### Band gap on the k-point mesh and net spin moment per atom of crystals that contain iron

The table below collects the band gap on the k-point mesh and net spin moment per atom for 13 crystals that contain iron, computed with r2SCAN in VASP. Before any of these calculations, the crystal structures had been relaxed with PBE+U, which is another method. Gaps under 0.1 eV are given as zero. So keep in mind that some of these crystals exist only on paper. Calculations of this kind cannot say whether all of them can be made.

| crystal | structure | gap on the k-point mesh (eV) | net moment per atom (μB) |
|---|---|---|---|
| Fe4Sb2O9 | Cc | 0.0 | 1.07 |
| TiAlFeO5 | Cmc2_1 | 1.3 | 0.62 |
| CsTiFeF6 | Imma | 0.4 | 0.56 |
| Li3Mn4FeO8 | P-1 | 0.0 | 0.22 |
| LuMn3Fe4O12 | Immm | 0.3 | 0.20 |
| Fe6NiO8 | P-1 | 0.0 | 0.08 |
| Ca5V3Fe2O14 | P1 | 0.3 | 0.04 |
| CdFe4O7 | C2/c | 2.0 | 0.00 |
| CsFe2F7 | I4/mcm | 2.7 | 0.00 |
| Fe2HgO4 | I4_1/amd | 0.8 | 0.00 |
| Ca2VFeO5 | Cc | 0.6 | 0.00 |
| K2Fe4O7 | P-31m | 1.5 | 0.00 |
| Sr4Fe6TeO16 | Fmm2 | 1.5 | 0.00 |

As a rough rule in this table, a larger band gap on the k-point mesh goes along with a smaller net spin moment per atom, with some exceptions. Take TiAlFeO5 and Ca5V3Fe2O14, though. The band gap on the k-point mesh of TiAlFeO5 is larger, 1.3 eV to 0.3 eV, but its net spin moment per atom, at 0.62 μB, is larger than the 0.04 μB of Ca5V3Fe2O14.